We calculated the electron mean free path at 300 K, electron–phonon coupling constant and Drude plasma energy of 13 crystals that contain nitrogen with r2SCAN, using the unnamed code, and collect the results in the table below.

```
crystal   structure  electron mean free path at 300 K (nm)  electron–phonon coupling λ  Drude plasma energy (eV)
Sc2HfN3       P-3m1                                   11.7                        0.36                       5.3
ZrTi2N         Cmmm                                    9.9                        0.23                       3.5
Sc2ZrN3       P-3m1                                    9.5                        0.40                       4.9
TiVN         P4/nmm                                    8.0                        0.34                       4.8
TiN       NiAs type                                    6.9                        0.35                       4.6
Sc2TiN3       P-3m1                                    6.8                        0.39                       4.4
Hf3CN2        P-3m1                                    6.5                        0.65                       7.5
Zr3CN2        P-3m1                                    6.0                        0.65                       7.1
TaNb2CN2       Amm2                                    5.6                        0.34                       3.7
TiN        P6_3/mmc                                    5.1                        0.72                       5.6
Nb2VCN2        Amm2                                    4.8                        0.35                       3.4
Ti3CN2        P-3m1                                    4.7                        0.61                       6.6
TiN       rock salt                                    3.7                        0.76                       7.9
```

- The highest Drude plasma energy in the table belongs to TiN (rock salt) (7.9 eV) and the lowest Drude plasma energy to Nb2VCN2 (3.4 eV).
- The electron–phonon coupling constant and the Drude plasma energy are positively correlated: where the electron–phonon coupling constant is larger, the Drude plasma energy is usually higher too.
- For Sc2TiN3 and TiVN the trend is reversed: Sc2TiN3 has the larger electron–phonon coupling constant of the two (0.39 against 0.34), while its Drude plasma energy is lower (4.4 eV against 4.8 eV).
- Nb2VCN2 and TaNb2CN2 provide another counterexample, since Nb2VCN2 combines the larger electron–phonon coupling constant of the two (0.35 vs. 0.34) with a Drude plasma energy that is lower than that of TaNb2CN2 (3.4 eV vs. 3.7 eV).
- Each step down the group in the series Sc2TiN3 4.4 eV, Sc2ZrN3 4.9 eV, Sc2HfN3 5.3 eV is accompanied by an increase in the Drude plasma energy.